For 14 crystals that contain nitrogen we calculated the minimum direct gaps with r2SCAN, using Quantum ESPRESSO, and the results are collected in the table below. The geometries used here come from earlier relaxations with PBE+D3(BJ). The mean atomic mass is not a result of the calculations but follows directly from the formula.

\begin{tabular}{lrr}
\hline
crystal & minimum direct gap (eV) & mean atomic mass (u) \\
\hline
ZrTiN2Cl2 (Pmm2) & 1.39 & 39.67 \\
AlB5P3N3 (Cm) & 1.35 & 18.00 \\
AlBN2 (P-3m1) & 2.71 & 16.45 \\
AlB3N4 (Pmm2) & 3.32 & 14.43 \\
ZrTi3N4Cl4 (Cmm2) & 1.20 & 36.05 \\
KH2N (P4\_2/ncm) & 3.03 & 13.78 \\
HfTi3N4Cl4 (Cmm2) & 1.16 & 43.33 \\
Zr2BrN2Cl (Pmm2) & 2.25 & 54.30 \\
Ti2BrN2Cl (Pmm2) & 0.96 & 39.85 \\
AlB3PN3 (Pmm2) & 1.82 & 16.55 \\
AlB5N6 (P-6m2) & 3.30 & 13.76 \\
AlBPN (P-6m2) & 1.15 & 20.69 \\
LiH2N (P4\_2/ncm) & 3.97 & 5.74 \\
ZrBrN (Pmmn) & 2.24 & 61.71 \\
\hline
\end{tabular}

Of all the crystals listed, LiH2N has the largest minimum direct gap (3.97 eV) and Ti2BrN2Cl the smallest (0.96 eV). There is a general tendency for the mean atomic mass to be lower where the minimum direct gap is larger. ZrBrN and AlBPN run against this tendency. Although the minimum direct gap of ZrBrN is larger, 2.24 eV as against 1.15 eV, its mean atomic mass (61.71 u) is higher than that of AlBPN (20.69 u). HfTi3N4Cl4 and AlBPN have nearly the same minimum direct gap (1.16 eV and 1.15 eV), yet their mean atomic mass differs clearly, 43.33 u against 20.69 u.